# Results for crystals with the Heusler structure: maximum lasting d-shell moment and maximum instantaneous d-shell moment

This table lists the maximum lasting d-shell moment and maximum instantaneous d-shell moment of 14 crystals with the Heusler structure, calculated with PBEsol+DMFT in w2dynamics. Before these calculations, all structures had been relaxed with r2SCAN. DMFT describes the paramagnet at 600 K. The mean atomic mass isn't a calculated result. It follows directly from the formula.

| crystal | mean atomic mass (u) | max. lasting moment of a d shell (μB) | max. instantaneous moment of a d shell (μB) |
|---|---|---|---|
| MnCo2Pb | 95 | 3.7 | 3.797 |
| MnInCo2 | 72 | 3.6 | 3.741 |
| MnCo2Sn | 73 | 3.6 | 3.716 |
| MnCo2Ge | 61 | 3.4 | 3.584 |
| MnAlCo2 | 50 | 3.2 | 3.460 |
| CrCo2Ge | 61 | 2.9 | 3.275 |
| MnAlRu2 | 71 | 2.8 | 3.131 |
| InFeCo2 | 72 | 2.7 | 2.833 |
| ZnFeCo2 | 60 | 2.5 | 2.702 |
| NbCo2Ir | 101 | 1.0 | 1.748 |
| TiCo2Ge | 60 | 0.5 | 1.435 |
| AlGaRu2 | 75 | 0.1 | 1.437 |
| Al2NiRh | 54 | 0.1 | 1.088 |
| TaInRu2 | 124 | 0.1 | 1.461 |

- Crystals with a larger maximum instantaneous d-shell moment tend to have a larger maximum lasting d-shell moment as well.
- TaInRu2 doesn't follow this tendency: its maximum instantaneous d-shell moment is larger than that of TiCo2Ge (1.461 μB against 1.435 μB), yet its maximum lasting d-shell moment is smaller (0.1 μB against 0.5 μB).
- At 3.797 μB, the maximum instantaneous d-shell moment of MnCo2Pb is the largest maximum instantaneous d-shell moment here. The smallest maximum instantaneous d-shell moment is that of Al2NiRh, at 1.088 μB.